### Calculated values: change in volume per atom and distance to the site's neighbours of point defects in crystals that contain tantalum

We calculated the change in volume per atom and distance to the site's neighbours of 16 point defects in crystals that contain tantalum with PET-OMat-S in UPET. The table collects the results.

```
crystal     crystal structure                      defect  change in volume (%)  mean distance to neighbours (Å)
TaNb2N3                 P-6m2  Ru-doped, cell of 24 atoms                −0.173                             2.33
Hf2Ta3NbN6              P-6m2  Sb-doped, cell of 48 atoms                 1.267                             2.36
Ta2O5                    Pbam   W-doped, cell of 28 atoms                −1.540                             1.94
TaMoN2                  P-3m1                     12.5% C                 1.224                             2.18
TaB2                   P6/mmm  Ti-doped, cell of 24 atoms                −0.895                             2.41
Ta2Nb3C5                 R-3m  Bi-doped, cell of 40 atoms                 2.568                             2.39
Ta3AlC2              P6_3/mmc                      25% Fe                −1.327                             2.90
Ba3TiTa2O9              P-3m1   N-doped, cell of 45 atoms                −0.032                             2.00
Ta                        bcc  In-doped, cell of 32 atoms                 0.552                             2.94
LuYTa2O8                   C2                     6.25% N                 0.556                             1.98
TaNbC                    P3m1                     11.1% V                −1.139                             2.11
ZrTa2C3                 P-3m1   N-doped, cell of 36 atoms                −0.249                             2.31
TaNbO5                   Pmm2  Sn-doped, cell of 28 atoms                 1.111                             2.05
Ta2VSi3C6                P3m1                     16.7% N                −1.440                             1.94
Ba3SrTa2O9             P6_3/m   F-doped, cell of 30 atoms                −0.021                             2.49
TaMo                     Cmmm                    12.5% Fe                −1.668                             2.77
```

The data show no clear connection between the distance to the site's neighbours and the change in volume per atom. For the 5 crystals that contain niobium, the mean change in volume per atom is 0.727 %, compared with −0.440 % for the rest. Bi-doped Ta2Nb3C5 has the largest change in volume per atom in the table (2.568 %), and TaMo with 12.5% Fe has the smallest change in volume per atom (−1.668 %).